Films that contain fluorine: electron affinity and minimum direct gap

The table below lists the electron affinity and minimum direct gap of 9 films that contain fluorine. All values were calculated with PBEsol in VASP.

| crystal | crystal structure | film | electron affinity (eV) | minimum direct gap (eV) |
|---|---|---|---|---|
| Li2HfF6(10-10) | P-31m | 12.9 Å | 1.188 | 7.6 |
| LiF(001) | rock salt | 10.0 Å | 0.722 | 7.1 |
| BaZnF4(110) | Cmc2_1 | 4.0 Å | 1.942 | 4.9 |
| Ba2Cl3F(001) | – | 9 Å, F at the surface | 1.228 | 4.9 |
| Mg2Zn3F10(001) | – | 8 Å, Mg at the surface | 2.956 | 4.3 |
| BaSrI2F2(010) | P2_1/m | 9.1 Å | 1.760 | 4.2 |
| SnPbOF2(100) | Pmmn | 15.9 Å | 3.557 | 2.4 |
| BaCdPF(100) | P4/nmm | 6.4 Å | 3.001 | 0.9 |
| BaCdAsF(100) | P4/nmm | 4.4 Å | 2.912 | 0.8 |

The largest minimum direct gap belongs to Li2HfF6(10-10) (7.6 eV), and the smallest to BaCdAsF(100) (0.8 eV). As a general tendency, the minimum direct gap is smaller where the electron affinity is larger.

The trend is not followed by SnPbOF2(100) and BaCdAsF(100). The electron affinity of SnPbOF2(100) is larger (3.557 eV, against 2.912 eV for BaCdAsF(100)), while the minimum direct gap of SnPbOF2(100), at 2.4 eV, is larger than the 0.8 eV of BaCdAsF(100). The 5 crystals that contain barium have a mean minimum direct gap of 3.1 eV. For the others, the mean is 5.3 eV.